In this exercise we look at 14 point defects in crystals that contain zinc. For each one, the distance to the site's neighbours and change in volume per atom were calculated with PET-OMat-S, using UPET.

```json
[
  {"crystal": "Y2Zn17", "crystal structure": "R-3m", "defect": "5.88% Ni", "mean distance to neighbours (Å)": 2.82, "change in volume (%)": -1.5},
  {"crystal": "ZnAl4CdO8", "crystal structure": "F-43m", "defect": "In-doped, cell of 56 atoms", "mean distance to neighbours (Å)": 2.03, "change in volume (%)": -0.4},
  {"crystal": "LiZn2Ni", "crystal structure": "Heusler", "defect": "25% W", "mean distance to neighbours (Å)": 2.62, "change in volume (%)": 1.9},
  {"crystal": "ZnS", "crystal structure": "P6_3mc", "defect": "25% In", "mean distance to neighbours (Å)": 2.68, "change in volume (%)": 10.3},
  {"crystal": "Zn5CdO6", "crystal structure": "P3m1", "defect": "Ni-doped, cell of 36 atoms", "mean distance to neighbours (Å)": 2.01, "change in volume (%)": -0.1},
  {"crystal": "Zn2PBr", "crystal structure": "R3m", "defect": "S-doped, +1% biaxial strain in the (0001) plane, cell of 28 atoms", "mean distance to neighbours (Å)": 2.38, "change in volume (%)": -2.0},
  {"crystal": "ScZn3", "crystal structure": "P6_3/mmc", "defect": "25% Hf", "mean distance to neighbours (Å)": 2.88, "change in volume (%)": -0.7},
  {"crystal": "ZnCdSiGeO6", "crystal structure": "R3", "defect": "Cu-doped, cell of 40 atoms", "mean distance to neighbours (Å)": 2.34, "change in volume (%)": -2.0},
  {"crystal": "CaZn5Cd2O8", "crystal structure": "P3m1", "defect": "16.7% In", "mean distance to neighbours (Å)": 2.11, "change in volume (%)": 0.2},
  {"crystal": "Zn3CdTe2Se2", "crystal structure": "Cmm2", "defect": "Ga-doped, cell of 32 atoms", "mean distance to neighbours (Å)": 2.60, "change in volume (%)": -0.6},
  {"crystal": "ZnCu2GeS4", "crystal structure": "I-4", "defect": "Ga-doped, cell of 32 atoms", "mean distance to neighbours (Å)": 2.30, "change in volume (%)": 0.1},
  {"crystal": "MgZn4Cd3O8", "crystal structure": "P3m1", "defect": "25% Ni", "mean distance to neighbours (Å)": 2.02, "change in volume (%)": -0.3},
  {"crystal": "Zn6TeS5", "crystal structure": "P3m1", "defect": "Al-doped, cell of 36 atoms", "mean distance to neighbours (Å)": 2.31, "change in volume (%)": 0.7},
  {"crystal": "SrZn2P2", "crystal structure": "P-3m1", "defect": "Al-doped, cell of 30 atoms", "mean distance to neighbours (Å)": 2.42, "change in volume (%)": 0.2}
]
```

There is no obvious tendency linking distance to the site's neighbours and change in volume per atom among these crystals. If we sort by distance to the site's neighbours, ScZn3 with 25% Hf comes out on top with 2.88 Å and Ni-doped Zn5CdO6 ends up last with 2.01 Å. Splitting the table helps here. The 5 crystals that contain oxygen average 2.10 Å in distance to the site's neighbours, while the rest average 2.56 Å.